The table holds calculated formation energy, mean nearest-neighbour distance and maximum zone-centre phonon frequency without LO shift. It covers 16 crystals of space group P6_3/mmc. The calculations used PET-OMat-S in UPET.

| crystal | formation energy (eV/atom) | mean nearest-neighbour distance (Å) | max. phonon at Γ, no LO shift (cm⁻¹) |
|---|---|---|---|
| TiC | -0.6311 | 2.09 | 581.34 |
| Ni2Pd | 0.1565 | 2.45 | 253.46 |
| LiAlS2 | -1.0625 | 2.30 | 688.82 |
| AlW3C2 | 0.0718 | 2.25 | 639.88 |
| Na3P | -0.3506 | 2.89 | 225.51 |
| Ir2CS | 0.6899 | 2.27 | 397.72 |
| Li2InPb | -0.1430 | 2.94 | 320.39 |
| LiErTa | 0.4306 | 2.80 | 399.33 |
| Au2B3 | 0.6825 | 2.07 | 522.03 |
| ScGa3C3 | 0.0769 | 2.10 | 657.91 |
| Nb2InC | -0.4475 | 2.41 | 623.33 |
| SrRhAs | -0.7954 | 2.74 | 244.34 |
| Ac3Si | -0.0547 | 3.45 | 163.19 |
| Zr2TaC2 | -0.6715 | 2.26 | 613.23 |
| AlW2N | -0.0875 | 2.34 | 577.38 |
| V3Pb | 0.2092 | 2.58 | 263.67 |

Of all entries, LiAlS2 has the highest maximum zone-centre phonon frequency without LO shift: 688.82 cm⁻¹. At the other end is Ac3Si, with 163.19 cm⁻¹. In most cases a higher maximum zone-centre phonon frequency without LO shift goes with a smaller mean nearest-neighbour distance. This is a tendency, not a law.

An exception: LiAlS2 has a higher maximum zone-centre phonon frequency without LO shift than Au2B3 (688.82 cm⁻¹ against 522.03 cm⁻¹). Its mean nearest-neighbour distance is larger all the same (2.30 Å against 2.07 Å). Crystals that contain aluminium: 3 entries, mean maximum zone-centre phonon frequency without LO shift 635.36 cm⁻¹. All others: mean maximum zone-centre phonon frequency without LO shift 405.03 cm⁻¹.